For 11 films with (111) faces we calculated density of states near the Fermi level and maximum atomic spin moment with LDA, using SIESTA, and collected the results in the table. The geometries were taken from an earlier relaxation with PBEsol.

| crystal | crystal structure | film | DOS within 0.2 eV of the Fermi level (states/eV per atom) | max. spin moment of an atom (μB) |
|---|---|---|---|---|
| Ni3Pt(111) | Cu3Au type | 6.2 Å | 1.903 | 0.752 |
| CoPt3(111) | – | 11 Å, Co at the surface | 1.548 | 1.965 |
| MnNi3(111) | Cu3Au type | 6.1 Å | 1.507 | 3.488 |
| Ti2Co3Pt15(111) | – | 11 Å, Ti at the surface | 1.478 | 1.928 |
| Fe2Co3Pt15(111) | – | 11 Å, Fe at the surface | 1.445 | 3.229 |
| Zn2Co3Pt15(111) | – | 11 Å, Zn at the surface | 1.371 | 1.893 |
| TiAg3(111) | Cu3Au type | 7.1 Å | 1.324 | 1.487 |
| Fe3W(111) | Cu3Au type | 6.2 Å | 1.313 | 1.380 |
| Ni2Ag3Pt3(111) | – | 9 Å, Pt at the surface | 1.277 | 0.534 |
| Co(111) | fcc | 10.0 Å | 1.180 | 1.684 |
| FeNi3(111) | Cu3Au type | 4.0 Å | 1.155 | 2.775 |

Sorting the crystals by maximum atomic spin moment leaves the densities of states near the Fermi level without a clear trend. MnNi3(111) tops the table in maximum atomic spin moment with 3.488 μB, while Ni2Ag3Pt3(111) comes last with 0.534 μB.